Summary of calculated mean nearest-neighbour distances in crystals that contain gallium

For 8 crystals that contain gallium, the table gives the mean nearest-neighbour distances. These are calculated values, obtained with r2SCAN in GPAW. Only the mean atomic mass is not a calculated result. It is obtained from the chemical formula.

```
crystal,structure,mean nearest-neighbour distance (Å),mean atomic mass (u)
GaPd2,P-62m,2.58,94.19
GaW3,Pm-3n,2.56,155.31
Al2Ga5Ge,P3m1,2.55,59.40
GaMo3,Pm-3n,2.54,89.39
Ga4BiAs3,Pmm2,2.50,89.08
AlGa3In2As6,P3m1,2.48,76.28
AlGa2Co3,P4/mmm,2.46,57.20
GaB2P3,P3m1,2.03,30.71
```

Of all the crystals listed, GaPd2 has the largest mean nearest-neighbour distance (2.58 Å) and GaB2P3 the smallest (2.03 Å). Crystals with a larger mean nearest-neighbour distance mostly have a higher mean atomic mass as well, though the trend is not strict.

The trend does not hold for Al2Ga5Ge and Ga4BiAs3. With 2.55 Å against 2.50 Å, Al2Ga5Ge has the larger mean nearest-neighbour distance, and still its mean atomic mass, at 59.40 u, is lower than that of Ga4BiAs3, at 89.08 u. The mean nearest-neighbour distance of GaW3 (2.56 Å) is close to that of GaMo3 (2.54 Å), yet their mean atomic mass differs clearly, at 155.31 u and 89.39 u.